# Computed Debye temperature and elastic constant C44 for a set of crystals of space group R3m

Below we give the Debye temperature and elastic constant C44 for 18 crystals of space group R3m, as calculated with PET-MAD-S 1.6 in UPET 0.3.1.

```
crystal      elastic Debye temperature (K)  C44 (GPa)
GaB4N5                              1275.7     196.06
TiNb3WC5                             619.5     194.15
YScAl2N4                             808.0     144.47
ZrHfGeN                              399.6      94.32
NbWC                                 367.5      50.30
BaHfBiP                              230.2      50.10
TiNbN2                               399.0      44.27
Au4PbP10                             285.6      39.16
Ga3In2P5                             357.4      35.78
Si3Ge4Pb                             307.1      32.32
Ca2AuN                               279.9      30.08
Hf4SeS7                              258.1      28.02
Al4Ga4Sb7As                          265.2      25.32
AlInBi2                              181.5      18.88
Zn2Cd2HgS5                           231.2      16.77
Pb4TeSe3                             121.3      13.09
Sr2HgPt                              134.3      12.20
CuAgBr2                               98.1       1.28
```

The Debye temperature and the elastic constant C44 follow a common trend: where the Debye temperature is higher, the elastic constant C44 is usually higher too. Si3Ge4Pb and BaHfBiP illustrate a departure: the Debye temperature is 307.1 K for Si3Ge4Pb and 230.2 K for BaHfBiP, but the elastic constant C44 of Si3Ge4Pb (32.32 GPa) is lower than that of BaHfBiP (50.10 GPa). Of all entries, GaB4N5 shows the highest Debye temperature, at 1275.7 K, while CuAgBr2 shows the lowest Debye temperature, at 98.1 K.

The results do not establish that every crystal here can be made, and some are known only from calculations.